This table gives calculated volume per atom and density for 8 crystals of two elements. The calculations used BLYP+D3(BJ) and were run in the unnamed plane-wave code. The mean atomic mass comes straight from the formula, not from the calculations.

```
crystal    structure  mean atomic mass (u)  volume per atom (Å³)  density (g/cm³)
AlN      zinc blende                  20.5                  10.3             3.29
ZrN        rock salt                  52.6                  11.9             7.35
Cu3Au     Cu3Au type                  96.9                  12.8            12.57
Ti3Si          Fm-3m                  42.9                  14.2             5.01
GeAs            I4mm                  73.8                  20.6             5.96
CuI           P4/nmm                  95.2                  24.8             6.37
BiTe       rock salt                 168.3                  33.3             8.39
KBr        rock salt                  59.5                  34.2             2.89
```

Cu3Au has the highest density in the table, at 12.57 g/cm³. KBr has the lowest density, at 2.89 g/cm³. The mean atomic mass mostly goes up with the density. Compare ZrN and GeAs. The density is 7.35 g/cm³ for ZrN and 5.96 g/cm³ for GeAs, so ZrN has the higher density. Still, its mean atomic mass of 52.6 u is lower than the 73.8 u of GeAs. Why is GeAs less dense than ZrN when its atoms are heavier? Each atom in GeAs occupies 20.6 Å³, against 11.9 Å³ in ZrN, and that outweighs the extra mass.